## Magnesium vacancies in crystals that contain sulfur: outward shift of the neighbours, maximum shift of a host atom and maximum gap near the Fermi level

Calculated with PBE in VASP, the outward shift of the neighbours, maximum shift of a host atom and maximum gap near the Fermi level of 8 magnesium vacancies in crystals that contain sulfur are summarized in the following table.

| crystal | crystal structure | defect | mean outward shift of neighbours (Å) | max. shift of a host atom (Å) | max. gap near the Fermi level (eV) |
|---|---|---|---|---|---|
| Mg2Hg3Te4S | Cm | Mg vacancy (next to 4 Te), cell of 29 atoms | -0.251 | 0.4 | 0.334 |
| Mg3TeSeS | P3m1 | Mg vacancy (next to 1 Se and 3 Te), cell of 53 atoms | -0.265 | 0.4 | 1.311 |
| MgPb2SeS2 | Immm | Mg vacancy, cell of 29 atoms | 0.297 | 0.3 | 0.808 |
| Mg2ZnS3 | Immm | Mg vacancy, cell of 29 atoms | 0.106 | 0.3 | 1.684 |
| MgZn3Se2S2 | P3m1 | Mg vacancy, cell of 31 atoms | -0.170 | 0.2 | 1.544 |
| Mg4Te3S | P3m1 | Mg vacancy (site 3 of 4), cell of 31 atoms | -0.137 | 0.2 | 1.705 |
| Mg2SeS | P-4m2 | Mg vacancy, cell of 31 atoms | 0.033 | 0.1 | 2.437 |
| Mg4ZnS5 | C2/m | Mg vacancy (site 1 of 2), cell of 29 atoms | 0.089 | 0.1 | 2.057 |

Among the crystals listed, the largest maximum gap near the Fermi level is found for the Mg vacancy in Mg2SeS, at 2.437 eV, while the Mg vacancy in Mg2Hg3Te4S has the smallest, at 0.334 eV. A larger maximum gap near the Fermi level mostly goes together with a smaller maximum shift of a host atom. One departure from this trend involves the Mg vacancy in Mg3TeSeS and the Mg vacancy in MgPb2SeS2: although the maximum gap near the Fermi level of the Mg vacancy in Mg3TeSeS is larger (1.311 eV versus 0.808 eV), its maximum shift of a host atom, 0.4 Å, is larger than that of the Mg vacancy in MgPb2SeS2, 0.3 Å. The 3 crystals that contain tellurium have a mean maximum gap near the Fermi level of 1.117 eV, compared with 1.706 eV for the rest.